**Computed shear modulus and elastic constant C11 for crystals of three elements**

All entries in the table come from MACE-MPA-0 calculations in MACE and give the shear modulus and elastic constant C11 of 13 crystals of three elements.

```
crystal   structure  shear modulus (GPa)  C11 (GPa)
In7Cu4Sn      P-43m                   20       84.4
Ca6GaN5    P6_3/mcm                   29      144.0
AlIn5Pt3       P3m1                   24      120.2
Al4Sb3P       P-43m                   29       84.3
Y2CuO4       I4/mmm                   57      273.9
VBO3           R-3c                   74      345.2
MnCo2Si     Heusler                  105      269.1
In2AuSb3      P-3m1                   11       55.9
MgGeS3          R-3                   24      120.2
InAuSb2       P-4m2                    7       64.2
CoCuAu         P3m1                   47      232.3
GePb4C3       P-43m                   26       85.4
GePb5C4         R3m                   20      106.2
```

- Across the table, a higher elastic constant C11 and a higher shear modulus generally occur together.
- Exceptions exist. One is AlIn5Pt3, whose elastic constant C11 of 120.2 GPa is higher than the 84.3 GPa of Al4Sb3P, while its shear modulus of 24 GPa is lower than the 29 GPa of Al4Sb3P.
- The elastic constant C11 of Y2CuO4 (273.9 GPa) is close to that of MnCo2Si (269.1 GPa), yet their shear modulus values differ clearly (57 GPa and 105 GPa).